Calculations with PBE in GPAW 26.7.0 supplied the work function and density of states near the Fermi level for the 7 films that contain iridium listed here. The geometries were not optimised in these calculations but taken from an earlier relaxation with PBEsol.

| crystal | crystal structure | film | work function (eV) | DOS within 0.2 eV of the Fermi level (states/eV per atom) |
|---|---|---|---|---|
| Pt2Ir3(001) | – | 10 Å, Pt at the surface | 5.5 | 1.166 |
| Ir3Mo(111) | Cu3Au type | 11.1 Å | 5.3 | 0.694 |
| AlCuPtIr(110) | – | 8 Å, Pt at the surface | 5.1 | 0.628 |
| AgPt2Ir(010) | – | 8 Å, Ag at the surface | 4.9 | 1.083 |
| Co2IrRuSi4(001) | – | 9 Å, Ir at the surface | 4.7 | 0.575 |
| BaIr2P2(101) | I4/mmm | 11.3 Å | 4.0 | 0.377 |
| Li2GaIr(110) | F-43m | 6.3 Å | 3.7 | 0.234 |

As a rule, though not without exceptions, the density of states near the Fermi level rises with the work function. The trend fails for Ir3Mo(111) against AgPt2Ir(010): Ir3Mo(111) leads in work function (5.3 eV against 4.9 eV), but its density of states near the Fermi level is lower (0.694 states/eV per atom against 1.083 states/eV per atom). Those 3 crystals that contain platinum average 0.959 states/eV per atom in density of states near the Fermi level, while the remaining ones average 0.470 states/eV per atom.